# A look at films that contain selenium through their mean nearest-neighbour distance, band gap and electron affinity

Here are 11 films that contain selenium, each with its mean nearest-neighbour distance, band gap and electron affinity as calculated by PBEsol. The calculations were run in VASP 6.6.1.

```
crystal           crystal structure    film  mean nearest-neighbour distance (Å)  band gap (eV)  electron affinity (eV)
Cd2Pb3Se5(010)                 C2/m   9.0 Å                                 2.81          0.856                     3.8
Cd2Hg3Te4Se(100)               Imm2   6.8 Å                                 2.72          0.974                     4.1
HgSe(110)               zinc blende  10.9 Å                                 2.62          0.291                     4.9
Sn3Te2Se(11-20)               P-3m1   4.4 Å                                 2.83          0.961                     3.7
Sc2Sb2Te5Se(010)                 Cm   8.0 Å                                 2.75          0.322                     4.5
Zn3SeS2(11-20)                  R3m   7.7 Å                                 2.29          2.417                     3.6
KSeCN(010)                     Pbcm  13.4 Å                                 1.76          3.622                     2.0
NaLiSb2Se4(010)                  Cm  11.5 Å                                 2.62          0.429                     4.4
Mg4TeSe3(010)                    Cm   6.4 Å                                 2.55          2.449                     3.4
MgZn2Se3(11-20)                P3m1   6.1 Å                                 2.42          2.155                     3.6
Zn2HgTe2Se(100)                Imm2   6.4 Å                                 2.55          1.227                     4.0
```

- The mean nearest-neighbour distance ranges from 1.76 Å for KSeCN(010) up to 2.83 Å for Sn3Te2Se(11-20).
- There is a general tendency in the table for a larger mean nearest-neighbour distance to go along with a smaller band gap.
- One exception is Sn3Te2Se(11-20). Its mean nearest-neighbour distance of 2.83 Å is larger than the 2.62 Å of HgSe(110), but its band gap, at 0.961 eV, is larger than that of HgSe(110), at 0.291 eV.